Calculated formation energies across crystals of space group P2

We computed formation energies with PBEsol in VASP for 8 crystals of space group P2, and the table gives the results. The formula alone gives the mean atomic mass, so that column does not depend on the calculations.

| crystal | mean atomic mass (u) | formation energy (eV/atom) |
|---|---|---|
| Zn2PBr | 60 | −0.381 |
| InSn2 | 117 | 0.001 |
| Li6BiSbO8 | 31 | −1.790 |
| Zr2TiVSi8 | 42 | −0.602 |
| Mg6CoNi2 | 36 | −0.064 |
| GeSn3Pb4 | 157 | 0.209 |
| GaSn2 | 102 | 0.012 |
| ZrSiO4 | 31 | −3.054 |

At one end of the formation energy range we find GeSn3Pb4 with 0.209 eV/atom, and at the other end ZrSiO4 with −3.054 eV/atom. If you compare crystals two at a time, the one with the higher formation energy mostly also has the higher mean atomic mass. Look at Mg6CoNi2 and Zn2PBr to see that the rule is not strict: Mg6CoNi2 has a higher formation energy (−0.064 eV/atom against −0.381 eV/atom), but a lower mean atomic mass (36 u against 60 u). A mean formation energy of 0.074 eV/atom holds for the 3 crystals that contain tin, while the rest average −1.178 eV/atom.